This screening covers 7 point defects in crystals that contain hafnium. For each crystal, the maximum gap near the Fermi level and maximum atomic spin moment were computed at the HSE06 level using VASP 6.6.1. All calculations start from structures that r2SCAN had already relaxed.

| crystal | crystal structure | defect | max. gap near the Fermi level (eV) | max. spin moment of an atom (μB) |
|---|---|---|---|---|
| HfSn3S8 | R-3m | P-doped, cell of 48 atoms | 1.11 | 0.3 |
| HfNb3O6 | R-3 | Lu-doped, cell of 40 atoms | 1.43 | 0.2 |
| ThHf2O6 | P-31m | Hf interstitial, cell of 28 atoms | 4.21 | 0.7 |
| HfSn3O8 | Cmmm | Sn vacancy (site 2 of 2), cell of 23 atoms | 2.05 | 0.4 |
| HfO2 | P4_2/mnm | Hf vacancy, cell of 23 atoms | 3.98 | 0.8 |
| HfSiO4 | I4_1/amd | 16.7% Al | 6.51 | 0.2 |
| HfSi2SnO8 | I-4m2 | 12.5% In | 4.07 | 0.1 |

No clear trend links the maximum atomic spin moment to the maximum gap near the Fermi level here. Of the crystals listed, 3 contain tin. These have a mean maximum gap near the Fermi level of 2.41 eV, compared with 4.03 eV for the remainder. Of all crystals listed, HfSiO4 with 16.7% Al has the largest maximum gap near the Fermi level (6.51 eV). P-doped HfSn3S8 has the smallest maximum gap near the Fermi level (1.11 eV).